The table lists the mean nearest-neighbour distance and formation energy of 12 crystals that contain tellurium, calculated with PET-OMat-S in UPET 0.3.1. The mean atomic mass is taken from the formulas. It is not an output of the calculations.

<table>
<tr><th>crystal</th><th>mean nearest-neighbour distance (Å)</th><th>mean atomic mass (u)</th><th>formation energy (eV/atom)</th></tr>
<tr><td>Cu5TeSe2S2 (R3m)</td><td>2.304</td><td>66.74</td><td>-0.1350</td></tr>
<tr><td>ZnAg2GeTe4 (I-4)</td><td>2.701</td><td>108.02</td><td>-0.1968</td></tr>
<tr><td>Ge3SnTe2SeS (Pm)</td><td>2.683</td><td>87.85</td><td>-0.1988</td></tr>
<tr><td>ZnSnTe2 (P-3m1)</td><td>3.012</td><td>109.82</td><td>-0.2269</td></tr>
<tr><td>Sn3PbTe4 (Pm-3m)</td><td>3.227</td><td>134.22</td><td>-0.3217</td></tr>
<tr><td>CdTe (P6_3/mmc)</td><td>2.874</td><td>120.00</td><td>-0.3284</td></tr>
<tr><td>Cd2HgTeSeS (C2)</td><td>2.673</td><td>110.67</td><td>-0.4260</td></tr>
<tr><td>CdSn2Pb3TeSe5 (Cmmm)</td><td>2.991</td><td>124.49</td><td>-0.4619</td></tr>
<tr><td>Pb4TeSe2S (Cm)</td><td>3.079</td><td>143.30</td><td>-0.5122</td></tr>
<tr><td>Zn3TeSeS (Imm2)</td><td>2.476</td><td>72.46</td><td>-0.6304</td></tr>
<tr><td>Mg2ZnCdTe4 (Pm)</td><td>2.756</td><td>92.10</td><td>-0.6642</td></tr>
<tr><td>AlGaTeS2 (Imm2)</td><td>2.365</td><td>57.69</td><td>-0.7287</td></tr>
</table>

Of all entries, Sn3PbTe4 has the largest mean nearest-neighbour distance, at 3.227 Å, and Cu5TeSe2S2 the smallest mean nearest-neighbour distance, at 2.304 Å. In most cases, the higher the mean atomic mass, the larger the mean nearest-neighbour distance. Exceptions exist. One is Cd2HgTeSeS, whose mean atomic mass of 110.67 u is higher than the 92.10 u of Mg2ZnCdTe4, while its mean nearest-neighbour distance of 2.673 Å is smaller than the 2.756 Å of Mg2ZnCdTe4.